### Calculated volume per atom, density, density of states near the Fermi level and formation energy, crystals that contain tungsten

11 crystals that contain tungsten, each with its volume per atom, density, density of states near the Fermi level and formation energy. The numbers come from my LDA calculations in Quantum ESPRESSO.

| crystal | structure | volume per atom (Å³) | density (g/cm³) | DOS within 0.2 eV of the Fermi level (states/eV per atom) | formation energy (eV/atom) |
|---|---|---|---|---|---|
| WBC | P-6m2 | 8.8 | 12.95 | 0.51 | 0.59 |
| Hf4W3 | Imm2 | 18.1 | 16.61 | 1.06 | 0.29 |
| CoWGe | P3_112 | 13.0 | 13.42 | 0.81 | 0.09 |
| TaAlWMo | F-43m | 15.4 | 13.12 | 1.02 | 0.08 |
| TaWMo | Fmm2 | 15.8 | 16.17 | 0.46 | −0.09 |
| CoWSi | half-Heusler | 13.6 | 11.03 | 1.36 | −0.16 |
| Al2W3Mo3 | R32 | 14.8 | 12.56 | 0.43 | −0.17 |
| AlWS4 | Cmmm | 18.1 | 5.18 | 0.58 | −0.73 |
| WMo3N4 | P-3m1 | 9.7 | 11.34 | 0.43 | −0.81 |
| TaWTeS3 | P3m1 | 18.8 | 8.64 | 0.53 | −0.82 |
| TiWN | P31m | 11.6 | 11.69 | 0.41 | −1.17 |

Crystals with a higher formation energy mostly have a higher density too. WBC and TaWMo go against this. WBC has the higher formation energy (0.59 eV/atom against −0.09 eV/atom), yet its density is lower: 12.95 g/cm³ against 16.17 g/cm³. AlWS4 and TiWN break the tendency too. AlWS4 has the higher formation energy (−0.73 eV/atom against −1.17 eV/atom), yet its density is lower (5.18 g/cm³ against 11.69 g/cm³). The density ranges from 5.18 g/cm³ for AlWS4 to 16.61 g/cm³ for Hf4W3.